A look at band gaps in crystals that contain selenium

For 11 crystals that contain selenium, we calculated the band gaps. The calculations used HSE06@PBE and were carried out in GPAW. These calculations start from structures relaxed with PBE. No calculation was needed for the mean atomic mass. The chemical formula fixes it.

```
crystal               band gap (eV)  mean atomic mass (u)
MgH2SeO5 (C2/c)                5.43                    21
Na4SeO5 (P-1)                  2.98                    25
TeSeO6 (P2_1/c)                2.00                    38
RbK3SeS4 (R3m)                 1.78                    46
MgZn2CdSe4 (P3m1)              1.75                    73
CsBSe3 (P2_1/c)                2.59                    76
KInSe2 (I-42d)                 2.12                    78
Cd2SeS (F-43m)                 1.46                    84
Zn3Hg3TeSe3S2 (P31m)           0.88                   102
Pb2SeS (Imma)                  0.70                   131
Pb6Te5Se (C2/m)                1.08                   163
```

The band gap spans a range from 0.70 eV for Pb2SeS to 5.43 eV for MgH2SeO5. The band gap and the mean atomic mass mostly pull in opposite directions. A larger band gap usually comes with a lower mean atomic mass. Compare CsBSe3 with TeSeO6. The band gap is 2.59 eV for CsBSe3 and 2.00 eV for TeSeO6. The mean atomic mass is 76 u for CsBSe3 and 38 u for TeSeO6. So CsBSe3 has the larger band gap but the higher mean atomic mass. Split the table in two. The 3 crystals that contain oxygen average 3.47 eV in band gap, and the remaining ones average 1.54 eV.